Data on mean nearest-neighbour distance and work function for films with (11-20) faces that contain selenium

This table gives the mean nearest-neighbour distance and work function of 7 films with (11-20) faces that contain selenium. Every value was computed with PBEsol using GPAW.

| crystal | crystal structure | film | mean nearest-neighbour distance (Å) | work function (eV) |
|---|---|---|---|---|
| SnPb2Se3(11-20) | P-3m1 | 6.4 Å | 2.883 | 4.120 |
| Sn3Te2Se(11-20) | P-3m1 | 6.6 Å | 2.966 | 4.251 |
| Pb2TeSe(11-20) | R-3m | 6.6 Å | 3.014 | 4.460 |
| Ga2TeSe(11-20) | R-3m | 7.9 Å | 2.632 | 4.605 |
| PdTeSe(11-20) | P3m1 | 9.7 Å | 2.505 | 4.630 |
| PtTeSe(11-20) | P3m1 | 5.9 Å | 2.510 | 5.085 |
| ZnCuSe2(11-20) | R3m | 3.9 Å | 2.306 | 5.763 |

- Among all entries, Pb2TeSe(11-20) shows the largest mean nearest-neighbour distance (3.014 Å) and ZnCuSe2(11-20) the smallest (2.306 Å).
- Mean nearest-neighbour distance and work function tend to move in opposite directions here: where the mean nearest-neighbour distance is larger, the work function is usually smaller.
- For Pb2TeSe(11-20) (mean nearest-neighbour distance 3.014 Å, work function 4.460 eV) and SnPb2Se3(11-20) (mean nearest-neighbour distance 2.883 Å, work function 4.120 eV), the tendency fails: the larger mean nearest-neighbour distance belongs to Pb2TeSe(11-20), yet its work function is larger.